Change in volume per atom and distance to the site's neighbours across point defects in crystals that contain lithium, as calculated

The table below lists the change in volume per atom and distance to the site's neighbours of 18 point defects in crystals that contain lithium, all calculated with MACE-MPA-0 in MACE.

\begin{tabular}{lrrrr}
\hline
crystal & crystal structure & defect & change in volume (\%) & mean distance to neighbours (Å) \\
\hline
LiScS2 & R-3m & O-doped, cell of 52 atoms & -0.69 & 2.61 \\
BaLi2MgP2O8 & P-3 & As-doped, cell of 42 atoms & 1.35 & 1.72 \\
Li4La2InTl & R-3m & Si-doped, cell of 32 atoms & -1.62 & 3.04 \\
LiTiS2 & P-3m1 & 12.5\% As & 2.68 & 2.58 \\
NaLiNb2O6 & R3 & 25\% Ti & -1.44 & 1.86 \\
LiSiBO4 & I-4 & Zn-doped, cell of 35 atoms & 7.43 & 1.91 \\
Li2MnCoAs2 & P-4m2 & 12.5\% Sn & 2.18 & 2.71 \\
LiCl & wurtzite & Br-doped, cell of 36 atoms & 1.15 & 2.54 \\
LiFeP & P4/nmm & Mn-doped, cell of 24 atoms & 0.52 & 2.23 \\
LiInO2 & I4\_1/amd & Mn-doped, cell of 32 atoms & 0.98 & 2.24 \\
Li2GaPTe & P4/mmm & Ge-doped, cell of 25 atoms & 1.63 & 2.58 \\
Li & bcc & La-doped, cell of 54 atoms & 1.45 & 3.25 \\
LiTi2O4 & spinel & 12.5\% Cl & 7.04 & 2.47 \\
Li2TiWO6 & R3 & Mo-doped, cell of 40 atoms & 0.00 & 1.96 \\
Li2CdAu & Heusler & 12.5\% Hg & 1.22 & 2.83 \\
KLiTe & P4/nmm & Ba-doped, cell of 24 atoms & 0.70 & 3.54 \\
Li2AlGaTe4 & I-4 & 25\% Br & 3.47 & 2.79 \\
LiAl4Cu3O8 & C2 & Ge-doped, cell of 32 atoms & 1.43 & 1.79 \\
\hline
\end{tabular}

Set against each other, the changes in volume per atom and distances to the site's neighbours of these crystals scatter without a clear pattern. Splitting the table helps: the 7 entries that contain oxygen average 1.99 Å in distance to the site's neighbours, the remaining ones 2.79 Å.